# Films with (110) faces that contain cobalt compared by surface energy and net spin moment per atom

This table gives surface energy and net spin moment per atom for 13 films with (110) faces that contain cobalt. None of these values are measured. They come from PBEsol calculations carried out in Quantum ESPRESSO 7.5.

| crystal | crystal structure | film | surface energy (J/m²) | net moment per atom (μB) |
|---|---|---|---|---|
| MnFeCo2(110) | P4mm | 5.1 Å | 3.0 | 2.40 |
| MnCo(110) | CsCl type | 7.9 Å | 2.8 | 1.97 |
| FeCo(110) | CsCl type | 9.9 Å | 2.6 | 2.25 |
| CoPt(110) | P4/mmm | 7.5 Å | 2.6 | 1.17 |
| MnCo2Si(110) | Heusler | 3.9 Å | 2.5 | 1.14 |
| Al4CoPtRu2(110) | P4/mmm | 4.2 Å | 2.3 | 0.18 |
| AlCoCuW(110) | P4mm | 3.9 Å | 2.2 | 0.21 |
| CoNiPt2(110) | Pmmm | 8.6 Å | 2.1 | 0.86 |
| TiCo2Sn(110) | Heusler | 8.5 Å | 1.8 | 0.16 |
| CoSi2(110) | P4/mmm | 5.7 Å | 1.4 | 0.00 |
| CoCuAg2(110) | P4mm | 3.8 Å | 1.4 | 0.44 |
| CoAg2Sn(110) | F-43m | 9.0 Å | 1.0 | 0.29 |
| MnCoSb4(110) | P2/m | 11.4 Å | 0.9 | 0.41 |

The surface energy and the net spin moment per atom tend to go together in this table: a higher surface energy usually comes with a larger net spin moment per atom. Al4CoPtRu2(110) and CoCuAg2(110) go against this trend. Al4CoPtRu2(110) has the higher surface energy of the two (2.3 J/m² against 1.4 J/m²), yet its net spin moment per atom (0.18 μB) is smaller than that of CoCuAg2(110) (0.44 μB). TiCo2Sn(110) and MnCoSb4(110) do not follow the tendency either. Although the surface energy of TiCo2Sn(110) is higher (1.8 J/m² versus 0.9 J/m²), TiCo2Sn(110) has a net spin moment per atom that is smaller than that of MnCoSb4(110), 0.16 μB versus 0.41 μB.